The table lists 13 sheets that contain selenium with their effective hole mass and effective electron mass. All values were calculated with GLLB-SC in GPAW 26.7.0. We did not relax the structures again. They had been relaxed with PBE+D3(BJ) before.

\begin{tabular}{lrrr}
\hline
crystal & form & hole mass (mₑ) & electron mass (mₑ) \\
\hline
WMoSeS3 & single layer & 0.5 & 0.5 \\
PtSnSe2S2 & single layer & 0.4 & 0.5 \\
HfSe2 & 2 layers & 0.2 & 0.4 \\
WSeS & single layer & 0.5 & 0.4 \\
ZrHfSe2S2 & 2 layers & 0.2 & 0.4 \\
ZrSeS & 2 layers & 0.3 & 0.5 \\
GaSe & 3 layers & 1.8 & 0.2 \\
InBiSe3 & 3 layers & 0.6 & 0.4 \\
WMoSe2S2 & single layer & 0.5 & 0.5 \\
InSe & 2 layers & 2.4 & 0.2 \\
PtSnSeS3 & single layer & 0.6 & 0.5 \\
YInSe2S & 3 layers & 0.7 & 0.5 \\
Mo2Se3S & single layer & 0.6 & 0.6 \\
\hline
\end{tabular}

In this table, the effective hole mass and the effective electron mass show no clear relation. The effective hole mass averages 0.5 mₑ over the 9 crystals that contain sulfur. Over the other crystals it averages 1.2 mₑ.